**Results: maximum atomic spin moment, maximum gap near the Fermi level and substitution energy of point defects in crystals that contain selenium**

This section reports the maximum atomic spin moment, maximum gap near the Fermi level and substitution energy of 8 point defects in crystals that contain selenium. The values were calculated with GPAW, using PBE+D3(BJ).

```
crystal   crystal structure                      defect  max. spin moment of an atom (μB)  max. gap near the Fermi level (eV)  substitution energy (eV)
Sb2SeSI2             P2_1/m  Ti-doped, cell of 24 atoms                              0.65                                0.96                      -1.2
SbSeI                  Pnma  Bi-doped, cell of 24 atoms                              0.10                                0.65                       1.4
WMoSeS3                P3m1  Sb-doped, cell of 24 atoms                              0.20                                0.61                       5.4
Al2SeS                P-6m2  Fe-doped, cell of 32 atoms                              2.68                                0.36                       2.1
SnSeS                  P3m1   N-doped, cell of 24 atoms                              0.20                                0.30                       3.1
Sb2TeSeS                R3m  Si-doped, cell of 35 atoms                              0.16                                0.25                       0.3
Mo2SeS3                P3m1   F-doped, cell of 24 atoms                              0.27                                0.25                       0.1
Ga4Se3S                P3m1  Fe-doped, cell of 48 atoms                              2.67                                0.22                       1.6
```

No tendency linking the maximum gap near the Fermi level to the maximum atomic spin moment could be identified from these data. Of the crystals listed, Fe-doped Al2SeS has the largest maximum atomic spin moment, 2.68 μB, and Bi-doped SbSeI has the smallest maximum atomic spin moment, 0.10 μB.

Energies are given for neutral defects, with the pure elements as reference for the exchanged atoms.